## A table of maximum zone-centre phonon frequency without LO shift and mean nearest-neighbour distance for crystals of space group P3m1 that contain sulfur

Here we have calculated the maximum zone-centre phonon frequency without LO shift and mean nearest-neighbour distance for 9 crystals of space group P3m1 that contain sulfur, using vdW-DF-cx as the method and SIESTA 5.4.2 as the program, and collected the results in a table.

| crystal | max. phonon at Γ, no LO shift (cm⁻¹) | mean nearest-neighbour distance (Å) |
|---|---|---|
| ScInGeS | 277 | 2.602 |
| Cd2HgSeS2 | 284 | 2.578 |
| ScInSiS | 321 | 2.576 |
| MgCdSeS | 322 | 2.537 |
| MgCd2SeS2 | 353 | 2.528 |
| ZnCdSeS | 286 | 2.444 |
| MgZnSeS | 351 | 2.416 |
| CrWSe2S2 | 441 | 2.408 |
| ScInCS | 616 | 2.221 |

Reading down the column, we find that the mean nearest-neighbour distance is largest for ScInGeS, at 2.602 Å, and smallest for ScInCS, at 2.221 Å. In most cases, the crystal with the higher maximum zone-centre phonon frequency without LO shift of a pair is also the one whose mean nearest-neighbour distance is smaller, so one property tends to fall as the other rises. We should not expect the rule to hold for every pair. For MgCdSeS and ZnCdSeS, the maximum zone-centre phonon frequency without LO shift values are 322 cm⁻¹ and 286 cm⁻¹, so MgCdSeS has the higher one, but the mean nearest-neighbour distance values are 2.537 Å and 2.444 Å, and the mean nearest-neighbour distance of MgCdSeS is larger.